Below are gap between filled and empty levels and maximum atomic spin moment for 7 point defects in crystals that contain oxygen. All values come from HSE06@PBE calculations run in GPAW. The calculations start from structures that had already been relaxed with PBEsol.

| crystal | crystal structure | defect | gap between filled and empty levels (eV) | max. spin moment of an atom (μB) |
|---|---|---|---|---|
| La3YO6 | Cm | 8.33% N | 1.593 | 0.238 |
| YNbO4 | C2/c | 6.25% N | 2.051 | 0.247 |
| HfO2 | P2_1/c | 6.25% N | 2.196 | 0.253 |
| Na3BiO4 | Cmmm | 6.25% N, −0.8% biaxial strain in the (001) plane | 2.018 | 0.281 |
| SiO2 | C2/c | 8.33% N | 2.794 | 0.285 |
| Al2O3 | R-3c | 16.7% P | 1.642 | 0.296 |
| Zr3HfO8 | Amm2 | Zr vacancy (site 1 of 2), cell of 23 atoms | 1.511 | 0.419 |

The gap between filled and empty levels ranges from 1.511 eV for the Zr vacancy in Zr3HfO8 to 2.794 eV for SiO2 with 8.33% N. Maximum atomic spin moment and gap between filled and empty levels do not appear to be linked in any clear way here. With maximum atomic spin moments of 0.281 μB and 0.285 μB, Na3BiO4 with 6.25% N and SiO2 with 8.33% N are close in maximum atomic spin moment. Their gaps between filled and empty levels, 2.018 eV and 2.794 eV, differ clearly.